Using UPET with PET-OMat-S, the mean nearest-neighbour distance and density were calculated for 9 crystals of space group I4/mmm, and the table below gives the values. Unlike the other columns, the mean atomic mass is not calculated but follows directly from the formula.

| crystal | mean nearest-neighbour distance (Å) | mean atomic mass (u) | density (g/cm³) |
|---|---|---|---|
| Nb2WMo2 | 2.772 | 112.3 | 11.1 |
| Tl2CdCl4 | 2.758 | 94.7 | 4.9 |
| BaCo2As2 | 2.548 | 81.0 | 6.7 |
| Fe4Pt | 2.506 | 83.7 | 11.0 |
| CaCu2P2 | 2.483 | 45.8 | 4.8 |
| ZrCu2Si2 | 2.435 | 54.9 | 6.3 |
| ZrBe12 | 2.185 | 15.3 | 2.8 |
| Li3Co4O4F3 | 2.056 | 27.0 | 4.8 |
| Mg2ZnN2 | 1.976 | 28.4 | 3.9 |

The mean nearest-neighbour distance spans from 1.976 Å for Mg2ZnN2 up to 2.772 Å for Nb2WMo2. On the whole, a larger mean nearest-neighbour distance goes with a higher mean atomic mass in this table. For ZrBe12 and Mg2ZnN2 the tendency does not hold. With 2.185 Å, the mean nearest-neighbour distance of ZrBe12 is larger than the 1.976 Å of Mg2ZnN2, yet its mean atomic mass, 15.3 u, is lower than 28.4 u.